Using VASP with AM05, the maximum atomic spin moments were calculated for 10 crystals of space group F-43m. The table below shows what came out. The atomic positions and cell shapes come from an earlier relaxation with PBEsol. Unlike the other columns, the mean atomic mass needs no calculation of this kind. We can work it out from the formula alone.

```
crystal	mean atomic mass (u)	max. spin moment of an atom (μB)
TiCuPbH6	36.1	0.4
SrLiTiH6	16.5	0.8
CaTiCuH6	17.5	0.8
SrTiCuH6	22.8	0.8
BaTiCuH6	28.3	0.8
Mn2FePt	90.2	2.8
CsKMnH6	25.9	3.1
Mn2PtMo	100.2	3.1
Mn2CuPt	92.1	3.5
Mn2PdPt	102.8	3.6
```

As a rule, crystals with a larger maximum atomic spin moment also have a higher mean atomic mass, though the rule does not hold in every case. One exception is given by SrLiTiH6 and TiCuPbH6, with values of maximum atomic spin moment of 0.8 μB and 0.4 μB and values of mean atomic mass of 16.5 u and 36.1 u. Here the crystal with the larger maximum atomic spin moment, SrLiTiH6, has the lower mean atomic mass.